# Electron affinity and band gap of films with (11-20) faces that contain oxygen

The table lists the electron affinity and band gap of 17 films with (11-20) faces that contain oxygen, all calculated with PBE in CP2K. Structural relaxation preceded these calculations and was done with PBEsol.

| crystal | crystal structure | film | electron affinity (eV) | band gap (eV) |
|---|---|---|---|---|
| CdAs2O6(11-20) | P-31m | 7.3 Å | 6.059 | 1.551 |
| GaInO3(11-20) | R3c | 10.5 Å | 5.627 | 1.483 |
| ZnCdO2(11-20) | R3m | 10.1 Å | 4.964 | 0.711 |
| NbCuO3(11-20) | R-3c | 10.3 Å | 4.747 | 0.904 |
| ScInO3(11-20) | R3c | 10.8 Å | 4.547 | 2.128 |
| MgAlInO4(11-20) | R3m | 6.6 Å | 4.039 | 1.953 |
| Na2TaNbO6(11-20) | R-3 | 11.0 Å | 3.749 | 2.808 |
| Mg5Zn5Se6O4(11-20) | – | 10 Å, O at the surface | 3.607 | 1.762 |
| MgZnO2(11-20) | R3m | 9.7 Å | 3.595 | 1.935 |
| LiGaO2(11-20) | R-3m | 5.8 Å | 3.475 | 2.574 |
| Mg3Zn5Sn2O10(11-20) | – | 8 Å, Sn at the surface | 3.400 | 1.895 |
| LiNbO3(11-20) | R-3 | 5.2 Å | 3.364 | 3.736 |
| ScAlO3(11-20) | R3c | 5.1 Å | 2.970 | 3.600 |
| MgScGaO4(11-20) | R3m | 4.9 Å | 2.585 | 3.065 |
| NaNbO3(11-20) | R3c | 5.5 Å | 2.441 | 3.353 |
| La2ScAlO6(11-20) | R-3 | 11.1 Å | 2.192 | 3.747 |
| La2SeO2(11-20) | P-3m1 | 6.1 Å | 1.892 | 1.933 |

- Of the crystals in the table, CdAs2O6(11-20) has the largest electron affinity, at 6.059 eV, and La2SeO2(11-20) the smallest, at 1.892 eV.
- The electron affinity and the band gap broadly run against each other: crystals whose electron affinity is larger mostly have a smaller band gap.
- A departure from this is found for Na2TaNbO6(11-20) and La2SeO2(11-20). Although the electron affinity of Na2TaNbO6(11-20) is larger (3.749 eV versus 1.892 eV), its band gap is larger (2.808 eV versus 1.933 eV).
- The electron affinity hardly separates Mg3Zn5Sn2O10(11-20) (3.400 eV) from LiNbO3(11-20) (3.364 eV), yet the band gap does, at 1.895 eV and 3.736 eV.